Computed lattice parameter c and birefringence of crystals of space group R3c that contain oxygen

Here you will find calculated values of the lattice parameter c and birefringence for 19 crystals of space group R3c that contain oxygen. The calculations were done with PBEsol in VASP 6.6.1.

```
crystal  c (Å)  birefringence, extraordinary less ordinary index
HfCdO3   14.33                                           -0.0607
HfZnO3   14.27                                           -0.0269
MgHfO3   14.14                                           -0.0228
LiNbO3   13.81                                           -0.0364
ScGaO3   13.75                                           -0.0511
TiZnO3   13.73                                           -0.1421
NaNbO3   13.70                                           -0.0647
MgTiO3   13.70                                           -0.1088
LuGaO3   13.65                                           -0.0410
CdTiO3   13.63                                           -0.1630
NaTaO3   13.62                                            0.0157
YGaO3    13.35                                           -0.0607
AlInO3   13.34                                           -0.0637
CaTiO3   13.32                                           -0.0873
AlGaO3   13.20                                           -0.0285
ScAlO3   13.14                                           -0.0647
LuAlO3   12.80                                           -0.0427
MgSiO3   12.43                                            0.0082
ZnSiO3   12.39                                           -0.0242
```

There is no clear connection between the lattice parameter c and the birefringence among these crystals. Of all crystals in the table, NaTaO3 has the highest birefringence (0.0157) and CdTiO3 the lowest (-0.1630).